**Crystals that contain aluminium, band gap and effective hole mass**

Calculated with r2SCAN in GPAW, the band gap and effective hole mass of 6 crystals that contain aluminium are listed here. The mean atomic mass column follows directly from each formula.

```
crystal      structure  mean atomic mass (u)  band gap (eV)  hole mass (mₑ)
AlB5O             C2/m                  13.9            0.9           0.356
Al2Ga5InAs8         Cm                  69.8            1.1           0.172
Al3InAg4Te8         C2                 103.0            1.3           0.284
Al4As3P           Amm2                  45.5            1.7           0.287
AlCuSeS             Cc                  50.4            1.9           0.597
TaNbAl2O8         Pnc2                  38.0            3.4           1.499
```

The band gap is largest for TaNbAl2O8 and smallest for AlB5O. As a rule, though not in every case, the crystals with a larger effective hole mass also have a larger band gap. An exception is AlB5O. Its effective hole mass, 0.356 mₑ, is larger than that of Al3InAg4Te8, 0.284 mₑ, but its band gap, 0.9 eV, is smaller than the 1.3 eV of Al3InAg4Te8.